**Crystals of space group Pm compared by mean nearest-neighbour distance and formation energy**

The following table collects calculated mean nearest-neighbour distance and formation energy for 12 crystals of space group Pm. We obtain them with rVV10 in the unnamed plane-wave code. Calculations of this kind do not show whether all of these crystals can be made, and some of them exist only on paper.

| crystal | mean nearest-neighbour distance (Å) | formation energy (eV/atom) |
|---|---|---|
| SrPb3O4 | 2.34 | -1.656 |
| ZrTiSe2S4 | 2.39 | -1.110 |
| ZrTiSe6 | 2.55 | -0.895 |
| NbV2CN2 | 1.98 | -0.751 |
| Pb4S3O | 2.67 | -0.734 |
| Ge2Sn2Se3S | 2.64 | -0.397 |
| Ge3PbSe4 | 2.64 | -0.258 |
| Sn4Te3Se4S | 2.69 | -0.174 |
| Cu2C2SN2O | 1.42 | -0.104 |
| Ag2C2SN2O | 1.49 | -0.043 |
| As3PTe6 | 2.74 | 0.045 |
| Au2C2SN2O | 1.46 | 0.050 |

The formation energy does not follow the mean nearest-neighbour distance in any clear way here.